Calculated maximum atomic spin moment and density of states near the Fermi level of point defects in crystals that contain silicon

For each of 8 point defects in crystals that contain silicon, we calculated the maximum atomic spin moment and density of states near the Fermi level with PBEsol, using Quantum ESPRESSO 7.5, and the results are collected in the table below.

\begin{tabular}{lrrrr}
\hline
crystal & crystal structure & defect & max. spin moment of an atom (μB) & DOS within 0.4 eV of the Fermi level (states/eV per atom) \\
\hline
BeFeNiSi & F-43m & Be-on-Ni antisite, cell of 32 atoms & 0.39 & 0.45 \\
CoNi3Si8 & Pm-3m & Co-on-Si antisite, cell of 24 atoms & 1.30 & 0.36 \\
HfCoSi & Imm2 & Hf vacancy, −0.75\% biaxial strain in the (110) plane, cell of 23 atoms & 0.00 & 0.70 \\
TaMnSi & P-62m & As-doped, cell of 27 atoms & 0.67 & 0.72 \\
MoSiC2 & P-4m2 & 12.5\% Cr & 1.55 & 0.61 \\
HfCoNiSi2 & I-4m2 & 20\% Au & 0.31 & 0.61 \\
Fe5Si3 & P6\_3/mcm & Co-doped, cell of 32 atoms & 1.74 & 0.85 \\
ZrVCoSi2 & I-4m2 & 25\% Ge & 0.86 & 0.85 \\
\hline
\end{tabular}

In this table the maximum atomic spin moment and the density of states near the Fermi level show no clear relation to each other. Taking the mean density of states near the Fermi level of the 3 crystals that contain nickel gives 0.47 states/eV per atom, and the same mean for all the others gives 0.75 states/eV per atom.